Below are 16 crystals of space group I-4m2 with their bulk modulus, transverse speed of sound, Poisson's ratio and longitudinal speed of sound. Every value comes from a PET-OMAD-S calculation in UPET 0.3.1.

| crystal | bulk modulus (GPa) | transverse speed of sound (km/s) | Poisson's ratio | longitudinal speed of sound (km/s) |
|---|---|---|---|---|
| TiNbCN | 267 | 4.97 | 0.2422 | 8.5 |
| GaIn2N3 | 144 | 3.03 | 0.3131 | 5.8 |
| Y2VAsO8 | 133 | 3.43 | 0.3231 | 6.7 |
| BaSrCu4O4 | 75 | 2.03 | 0.3536 | 4.3 |
| GaIn2AsP2 | 65 | 2.51 | 0.2928 | 4.6 |
| AlGaSbP | 63 | 2.79 | 0.2750 | 5.0 |
| Zn2CdSe3 | 58 | 2.03 | 0.3264 | 4.0 |
| Zn8Te4Se3S | 56 | 2.17 | 0.3003 | 4.1 |
| MgZn2Se3 | 56 | 2.17 | 0.3287 | 4.3 |
| AlIn4As5 | 55 | 2.22 | 0.2961 | 4.1 |
| Ga3BiAs2 | 55 | 2.16 | 0.2765 | 3.9 |
| BeCd2Te2S | 51 | 1.95 | 0.3232 | 3.8 |
| Al2InSb3 | 47 | 2.28 | 0.2738 | 4.1 |
| In3Sb2As | 46 | 1.95 | 0.2949 | 3.6 |
| BaMgAl3 | 45 | 3.10 | 0.2161 | 5.2 |
| KLiHgTe2 | 20 | 1.12 | 0.3438 | 2.3 |

Crystals with a higher longitudinal speed of sound mostly have a higher transverse speed of sound as well. The tendency does not hold for BaSrCu4O4 and Zn8Te4Se3S. The longitudinal speed of sound of BaSrCu4O4 is higher (4.3 km/s against 4.1 km/s), but its transverse speed of sound is lower (2.03 km/s against 2.17 km/s).